Here are 12 crystals of space group R3m with their maximum zone-centre phonon frequency without LO shift and band gap. Every value comes from an r2SCAN calculation in the unnamed code.

\begin{tabular}{lrr}
\hline
crystal & max. phonon at Γ, no LO shift (cm⁻¹) & band gap (eV) \\
\hline
Mg2Zn3SeS4 & 408 & 2.30 \\
TiSiC2 & 767 & 1.55 \\
SnC & 660 & 1.04 \\
Al3GaSb4 & 329 & 0.95 \\
Zn5Te2Se2S & 314 & 0.93 \\
Si3Ge & 500 & 0.72 \\
B5SbAs3P & 766 & 0.64 \\
GaBSb2 & 555 & 0.00 \\
GaIn3Sb4 & 207 & 0.00 \\
InBAs2 & 634 & 0.00 \\
In2AsN & 486 & 0.00 \\
Si7C & 738 & 0.00 \\
\hline
\end{tabular}

Split the table: the 3 crystals that contain indium average 0.00 eV in band gap, the remaining ones 0.90 eV. Sorting by band gap does not put the maximum zone-centre phonon frequency without LO shift in any recognisable order.